Below are the maximum atomic spin moment, gap between filled and empty levels and change in volume per atom of 11 bismuth-doped crystals. All values were calculated with PBE, using VASP 6.6.1.

| crystal | crystal structure | defect | max. spin moment of an atom (μB) | gap between filled and empty levels (eV) | change in volume (%) |
|---|---|---|---|---|---|
| HfTiO4 | I-4m2 | Bi-doped, cell of 30 atoms | 0.174 | 0.1 | 4.57 |
| ZrHfSi2O8 | I-4m2 | Bi-doped, cell of 36 atoms | 0.314 | 0.5 | 4.09 |
| MgCdS2 | R3m | Bi-doped, cell of 28 atoms | 0.270 | 0.0 | 3.13 |
| Ga2CdSe4 | I-4 | Bi-doped, cell of 35 atoms | 0.225 | 0.0 | 3.06 |
| MgMnTe2 | P-4m2 | Bi-doped, cell of 32 atoms | 4.176 | 0.0 | 2.38 |
| TiSnPb2O6 | P4mm | Bi-doped, cell of 40 atoms | 0.241 | 0.0 | 2.17 |
| CdZnS2 | P-4m2 | Bi-doped, −1.5% biaxial strain in the (001) plane, cell of 32 atoms | 0.227 | 0.0 | 2.13 |
| Zr2TiSiO8 | I-4m2 | Bi-doped, cell of 48 atoms | 0.265 | 0.4 | 1.48 |
| CaMn2Sb2 | P-3m1 | Bi-doped, cell of 30 atoms | 3.876 | 0.0 | 0.66 |
| MgCdTe2 | P3m1 | Bi-doped, cell of 36 atoms | 0.210 | 0.0 | 0.40 |
| CsCaYTe3 | Cmcm | Bi-doped, cell of 36 atoms | 0.320 | 0.2 | 0.36 |

Sorting by the change in volume per atom does not give any clear pattern in the maximum atomic spin moment. The largest maximum atomic spin moment belongs to Bi-doped MgMnTe2 (4.176 μB), the smallest maximum atomic spin moment to Bi-doped HfTiO4 (0.174 μB).